We calculate the lattice parameter a and density of 10 crystals with the fluorite structure with PBE in VASP 6.6.1 and collect the values in the table below.

| crystal | a (Å) | density (g/cm³) |
|---|---|---|
| AlPt2 | 5.8198 | 14.05 |
| CsBe2 | 8.2021 | 1.81 |
| WS2 | 5.8735 | 8.13 |
| AlCo2 | 5.4774 | 5.86 |
| SrCl2 | 7.0487 | 3.01 |
| CuOs2 | 5.6711 | 16.17 |
| AlGa2 | 6.2381 | 4.55 |
| CsBr2 | 8.5399 | 3.15 |
| TiOs2 | 5.8815 | 13.99 |
| CsIn2 | 8.4962 | 3.93 |

The lattice parameter a and the density largely move in opposite directions. AlPt2 and AlCo2 go against this tendency: AlPt2 has the larger lattice parameter a (5.8198 Å against 5.4774 Å), yet its density is higher (14.05 g/cm³ against 5.86 g/cm³).

A further counterexample comes from CsBr2 and CsBe2. The lattice parameter a of CsBr2 (8.5399 Å) exceeds that of CsBe2 (8.2021 Å), yet CsBr2 has a density of 3.15 g/cm³, which is higher than the 1.81 g/cm³ of CsBe2. The 3 crystals that contain caesium have a mean lattice parameter a of 8.4127 Å, the others one of 6.0014 Å.